# Comparison of silicon interstitials by defect formation energy and maximum gap near the Fermi level

Listed are 6 silicon interstitials together with their defect formation energy and maximum gap near the Fermi level. The numbers come from calculations with PBE, run in CP2K 2026.2.

```
crystal  crystal structure                             defect  defect formation energy (eV)  max. gap near the Fermi level (eV)
SiGe              wurtzite  Si interstitial, cell of 49 atoms                         3.191                                 0.3
CdSiN2                 R3m  Si interstitial, cell of 29 atoms                         0.039                                 0.6
Si                 diamond  Si interstitial, cell of 55 atoms                         4.055                                 0.8
Si2GeN4                 Cc  Si interstitial, cell of 29 atoms                         7.359                                 1.6
Si3N4                 P31c  Si interstitial, cell of 29 atoms                         8.303                                 1.9
SiO2                    C2  Si interstitial, cell of 25 atoms                        11.703                                 2.9
```

At 2.9 eV, the Si interstitial in SiO2 tops the table in maximum gap near the Fermi level, while the Si interstitial in SiGe sits at the bottom with 0.3 eV. Crystals with a larger maximum gap near the Fermi level tend to have a higher defect formation energy as well, though the trend has exceptions. The Si interstitial in CdSiN2 runs against this trend. Its maximum gap near the Fermi level is larger than that of the Si interstitial in SiGe (0.6 eV against 0.3 eV), yet its defect formation energy is lower (0.039 eV against 3.191 eV). These are neutral defects. Any atom added or removed is taken from or given to the pure element.